# Change in volume per atom and distance to the site's neighbours for a set of point defects in crystals that contain platinum

So far, 12 point defects in crystals that contain platinum have been calculated with PBEsol in the unnamed plane-wave code, and their change in volume per atom and distance to the site's neighbours are listed in the table.

```
crystal,crystal structure,defect,change in volume (%),mean distance to neighbours (Å)
Co3PtSi4,Amm2,"Au-doped, cell of 32 atoms",3.02,2.7383
Pt2Sn3,P6_3/mmc,16.7% Al,-3.88,2.9469
AlPt,P2_13,3.12% Mn,0.05,2.6593
Pt2SiGe,Pmc2_1,"Fe-doped, cell of 32 atoms",-1.66,2.6131
ThPt2Si2,Immm,"25% Fe, −1.2% biaxial strain in the (100) plane",-2.25,2.3506
HfTi2Pt4Sb4,I-42m,"Ta-doped, cell of 44 atoms",0.36,2.6189
Ga3Pt2,P-3m1,5.56% Cd,1.13,2.7150
PdPtSi2,P2_1/m,"25% Ge, −3% biaxial strain in the (010) plane",1.61,2.6275
LiZn3CdPt3,P-4m2,"Au-doped, cell of 32 atoms",1.38,2.7560
CoNiPtRu,P4mm,25% Cu,0.51,2.5997
Fe2Ni3Pt3,Pmm2,16.7% Pd,-0.34,2.6371
Pt3Ru2,R-3m,"Ag-doped, cell of 35 atoms",0.21,2.7819
```

Here, change in volume per atom seems unrelated to distance to the site's neighbours.